The table covers 10 crystals of space group P3m1 that contain silicon. Each row gives elastic constant C11, elastic constant C33 and mean nearest-neighbour distance as calculated with MACE-MPA-0, using MACE.

| crystal | C11 (GPa) | C33 (GPa) | mean nearest-neighbour distance (Å) |
|---|---|---|---|
| Zn3SiSe | 82 | 17.0 | 2.47 |
| Pt3Ir5Si4 | 349 | 166.2 | 2.43 |
| Co4PtRu2Si2Ge2 | 286 | 251.8 | 2.40 |
| CoNi2Ir3Si3 | 273 | 226.1 | 2.35 |
| NiPdSi | 244 | 126.0 | 2.35 |
| Zn3SiS | 105 | 74.3 | 2.34 |
| HfMo2SiC2 | 330 | 257.2 | 2.24 |
| PtSiSnC | 113 | 286.6 | 2.17 |
| ZrSi3Ge2C2 | 191 | 231.6 | 2.15 |
| VSi3C4 | 363 | 383.1 | 1.90 |

Of all the crystals here, Zn3SiSe comes out with the largest mean nearest-neighbour distance (2.47 Å), while VSi3C4 has the smallest (1.90 Å). As a rule, though not a strict one, a crystal with a larger mean nearest-neighbour distance has a lower elastic constant C33. Compare Co4PtRu2Si2Ge2 with Zn3SiS. The mean nearest-neighbour distance is 2.40 Å for Co4PtRu2Si2Ge2 and 2.34 Å for Zn3SiS. The elastic constant C33 is 251.8 GPa and 74.3 GPa. So Co4PtRu2Si2Ge2 has the larger mean nearest-neighbour distance and yet the higher elastic constant C33. One more counterexample involves ZrSi3Ge2C2 and HfMo2SiC2. For ZrSi3Ge2C2 the mean nearest-neighbour distance is 2.15 Å, and for HfMo2SiC2 it is 2.24 Å, so HfMo2SiC2 has the larger mean nearest-neighbour distance, but the elastic constant C33 of HfMo2SiC2 (257.2 GPa) is higher than that of ZrSi3Ge2C2 (231.6 GPa). The mean nearest-neighbour distance hardly separates CoNi2Ir3Si3 (2.35 Å) from Zn3SiS (2.34 Å), while the elastic constant C33 does: 226.1 GPa for CoNi2Ir3Si3, 74.3 GPa for Zn3SiS.